This table reports calculated work function, surface energy and maximum atomic spin moment for 11 films with (0001) faces. The calculations used PBEsol in VASP.

```
crystal         crystal structure    film  work function (eV)  surface energy (J/m²)  max. spin moment of an atom (μB)
Sr3MnN3(0001)              P6_3/m   5.2 Å               2.518                   0.63                              0.49
EuCd2As2(0001)              P-3m1  14.2 Å               3.361                   0.54                              6.59
Pr(0001)                      hcp   8.3 Å               3.432                   1.07                              2.04
Nd2O3(0001)                 P-3m1   6.0 Å               3.859                   0.79                              2.86
VSi2(0001)                 P6_222   6.3 Å               4.244                   2.40                              0.89
Fe3Ni2(0001)                 R-3m   4.0 Å               4.822                   2.56                              2.72
GaCo3(0001)              P6_3/mmc   4.0 Å               4.868                   1.88                              1.56
LiFe6Ge4(0001)               R-3m   6.4 Å               4.912                   1.77                              1.90
CoNi2(0001)             CdI2 type  12.0 Å               5.024                   2.20                              1.71
MnFe2Ni9(0001)              P-3m1   6.1 Å               5.140                   2.42                              3.07
Ni(0001)                      hcp  18.1 Å               5.235                   2.21                              0.66
```

Among the entries, the largest work function belongs to Ni(0001), at 5.235 eV, and the smallest to Sr3MnN3(0001), at 2.518 eV. In most cases, the work function is larger where the surface energy is higher. VSi2(0001) and LiFe6Ge4(0001) run counter to this trend. The surface energy is 2.40 J/m² for VSi2(0001) and 1.77 J/m² for LiFe6Ge4(0001), whereas the work function is 4.244 eV and 4.912 eV, so that the work function of VSi2(0001) is smaller despite its higher surface energy. Separating the 4 crystals that contain nickel from the others gives mean work function values of 5.055 eV and 3.885 eV, respectively.